## Calculated minimum optical phonon frequency, maximum zone-centre phonon frequency without LO shift, formation energy and Fermi velocity of crystals of space group P4mm

This table covers 6 crystals of space group P4mm. Their minimum optical phonon frequency, maximum zone-centre phonon frequency without LO shift, formation energy and Fermi velocity were calculated with PBEsol using GPAW.

| crystal | min. optical phonon at Γ (cm⁻¹) | max. phonon at Γ, no LO shift (cm⁻¹) | formation energy (eV/atom) | mean Fermi velocity (×10⁵ m/s) |
|---|---|---|---|---|
| GaCoAgAu | 88.94 | 229 | −0.02 | 4.8 |
| NbAlCuAg | 124.01 | 327 | −0.12 | 6.4 |
| ZrAlCuAg | 128.71 | 289 | −0.21 | 4.4 |
| Ti2CuAu | 139.32 | 307 | −0.32 | 3.9 |
| TiTaGe2 | 125.67 | 319 | −0.37 | 5.3 |
| NbAlCoRu | 162.54 | 381 | −0.42 | 2.9 |

A higher Fermi velocity goes, on the whole, with a lower minimum optical phonon frequency. Compared with GaCoAgAu, NbAlCuAg has a higher Fermi velocity, 6.4 ×10⁵ m/s against 4.8 ×10⁵ m/s. Even so, its minimum optical phonon frequency of 124.01 cm⁻¹ is higher than that of GaCoAgAu, 88.94 cm⁻¹.